# Computed elastic constant C11, mean nearest-neighbour distance and density for crystals that contain tungsten

The following table holds elastic constant C11, mean nearest-neighbour distance and density of 9 crystals that contain tungsten, as computed with PET-OMat-S in UPET 0.3.1.

<table>
<tr><th>crystal</th><th>structure</th><th>C11 (GPa)</th><th>mean nearest-neighbour distance (Å)</th><th>density (g/cm³)</th></tr>
<tr><td>TiWSiC3</td><td>P3m1</td><td>295.09</td><td>1.963</td><td>6.676</td></tr>
<tr><td>WC</td><td>zinc blende</td><td>280.36</td><td>2.036</td><td>12.521</td></tr>
<tr><td>Ti3VWC5</td><td>R3m</td><td>505.11</td><td>2.144</td><td>7.284</td></tr>
<tr><td>Hf2WMo2C5</td><td>R-3m</td><td>490.63</td><td>2.218</td><td>11.748</td></tr>
<tr><td>TiWSiC</td><td>R3m</td><td>224.22</td><td>2.253</td><td>8.602</td></tr>
<tr><td>RuWSi</td><td>P-62m</td><td>441.00</td><td>2.446</td><td>12.242</td></tr>
<tr><td>AlCo2W</td><td>P4/mmm</td><td>370.94</td><td>2.553</td><td>10.708</td></tr>
<tr><td>TiCuIrW</td><td>P4mm</td><td>195.92</td><td>2.615</td><td>13.852</td></tr>
<tr><td>Ru2W</td><td>P-3m1</td><td>421.20</td><td>2.622</td><td>14.332</td></tr>
</table>

We find no clear link between the elastic constant C11 and the density for these crystals. The elastic constant C11 spans from 195.92 GPa for TiCuIrW to 505.11 GPa for Ti3VWC5.